# A table of density, net spin moment per atom and volume per atom for crystals that contain boron

This table gives calculated values of density, net spin moment per atom and volume per atom for 9 crystals that contain boron. The calculations were done with PBEsol in GPAW. Unlike the other columns, the mean atomic mass is simply worked out from the formula of each crystal.

```
crystal  structure  density (g/cm³)  net moment per atom (μB)  volume per atom (Å³)  mean atomic mass (u)
MnWB4       P2_1/m              9.3                      0.07                 8.399                  47.0
CoNiB         Fmmm              8.4                      0.19                 8.434                  42.8
Fe5B2         C2/c              7.6                      1.33                 9.356                  43.0
Fe5B2P      I4/mcm              7.4                      0.96                 9.276                  41.5
MnCoB2      Pmn2_1              7.2                      0.46                 7.860                  33.9
MnB           Pnma              6.7                      0.86                 8.143                  32.9
CrFeB2      Pmc2_1              6.7                      0.47                 8.066                  32.4
CeB6         Pm-3m              5.0                      0.08                 9.780                  29.3
VBO3          R-3c              4.1                      0.40                 8.847                  21.9
```

Of the crystals in the table, Fe5B2 has the largest net spin moment per atom, at 1.33 μB, and MnWB4 has the smallest, at 0.07 μB. In this table, the mean atomic mass and the net spin moment per atom show no clear relation to each other. Two crystals can share nearly the same mean atomic mass and still differ in net spin moment per atom: CoNiB has 42.8 u and 0.19 μB, while Fe5B2 has 43.0 u and 1.33 μB. If we pick out the 3 crystals that contain iron, their average net spin moment per atom is 0.92 μB. For the others, it is 0.34 μB.